**Maximum shift of a host atom and outward shift of the neighbours across point defects in crystals that contain tantalum**

What we had here were 15 point defects in crystals that contain tantalum, and for each of them we calculated the maximum shift of a host atom and outward shift of the neighbours with PBE, using GPAW 26.7.0.

| crystal | crystal structure | defect | max. shift of a host atom (Å) | mean outward shift of neighbours (Å) |
|---|---|---|---|---|
| Ta2Nb4AsP5 | Cm | Nb-on-Ta antisite (site 2 of 2), cell of 36 atoms | 0.005 | 0.00 |
| TaNb3C4 | P-6m2 | Ta-on-Nb antisite (site 2 of 2), cell of 32 atoms | 0.009 | -0.01 |
| TaNbO5 | Pmm2 | Nb-on-Ta antisite (5-fold site), cell of 28 atoms | 0.013 | -0.01 |
| TiTaRe2 | Heusler | Ti-on-Ta antisite, cell of 32 atoms | 0.016 | -0.01 |
| TiTaNbC3 | P3m1 | Nb-on-Ti antisite, cell of 24 atoms | 0.020 | 0.02 |
| ScTaB4 | Pmmm | Sc vacancy, −1.5% biaxial strain in the (001) plane, cell of 23 atoms | 0.034 | -0.02 |
| Ta2VOs | Heusler | V-on-Ta antisite, cell of 32 atoms | 0.041 | -0.03 |
| TaCu | R-3m | Cu-on-Ta antisite, cell of 32 atoms | 0.058 | -0.02 |
| TaNbC2 | P-6m2 | Ta vacancy, cell of 35 atoms | 0.079 | 0.04 |
| Ta2Nb2C3 | R3m | Nb vacancy (6-fold site), cell of 27 atoms | 0.087 | 0.04 |
| Ta3Al5 | Pmmm | Al vacancy (site 3 of 4), cell of 31 atoms | 0.102 | -0.03 |
| Ta4MnS8 | P6_3/mmc | Mn-on-Ta antisite (site 2 of 2), cell of 26 atoms | 0.109 | -0.11 |
| TiTaWC3 | Amm2 | Ta vacancy (site 1 of 2), cell of 23 atoms | 0.151 | 0.01 |
| TaV2 | cubic Laves | V vacancy, cell of 23 atoms | 0.168 | -0.15 |
| BaTaS3 | P6_3/mmc | S vacancy, cell of 29 atoms | 0.204 | 0.16 |

Of all the crystals, the S vacancy in BaTaS3 had the largest maximum shift of a host atom, 0.204 Å, and the Nb-on-Ta antisite in Ta2Nb4AsP5 had the smallest maximum shift of a host atom, 0.005 Å. Between outward shift of the neighbours and maximum shift of a host atom we found no clear relation in this table. When we split the table, the 6 crystals that contain niobium averaged a maximum shift of a host atom of 0.035 Å and the rest one of 0.098 Å.